**Properties of crystals of space group Immm: band gap, volume per atom and density of states near the Fermi level**

Listed here are 13 crystals of space group Immm with their band gap, volume per atom and density of states near the Fermi level. The values were calculated with LDA, using CP2K 2026.2. Mean atomic masses are derived from the formulae, not from the calculations.

```
crystal     band gap (eV)  volume per atom (Å³)  DOS within 0.2 eV of the Fermi level (states/eV per atom)  mean atomic mass (u)
InBi                  0.0                  28.3                                                       0.42                   162
InSb                  0.0                  26.2                                                       0.39                   118
GaIn2Te2Se            0.0                  25.7                                                       0.35                   106
AlMo3                 0.0                  14.8                                                       0.72                    79
Al2GaAs3              0.0                  18.0                                                       0.47                    58
VNi2                  0.0                  10.6                                                       0.81                    56
CoNi2Si6              0.0                  12.4                                                       0.14                    38
Co2MoB4               0.0                   7.9                                                       0.26                    37
Al4Cu                 0.0                  14.5                                                       0.39                    34
Sc3CoC4               0.0                  10.5                                                       0.38                    30
Cr3B4                 0.0                   7.6                                                       0.62                    28
V3B4                  0.0                   8.1                                                       0.39                    28
CrAlF5                0.0                  11.4                                                       0.21                    25
```

- In this table the largest volume per atom belongs to InBi (28.3 Å³) and the smallest to Cr3B4 (7.6 Å³).
- Crystals with a larger volume per atom tend to have a higher mean atomic mass as well, although the relation is not strict.
- The tendency does not hold for CrAlF5 and Co2MoB4. With a volume per atom of 11.4 Å³, CrAlF5 exceeds Co2MoB4 (7.9 Å³), while its mean atomic mass of 25 u is lower than the 37 u of Co2MoB4.
- Al4Cu and VNi2 also depart from the tendency: Al4Cu has the larger volume per atom (14.5 Å³ against 10.6 Å³), yet its mean atomic mass of 34 u is lower than the 56 u of VNi2.
- Splitting the table gives a mean volume per atom of 26.7 Å³ for the 3 crystals that contain indium and of 11.6 Å³ for all others.

Calculations with LDA usually underestimate band gaps relative to measured values.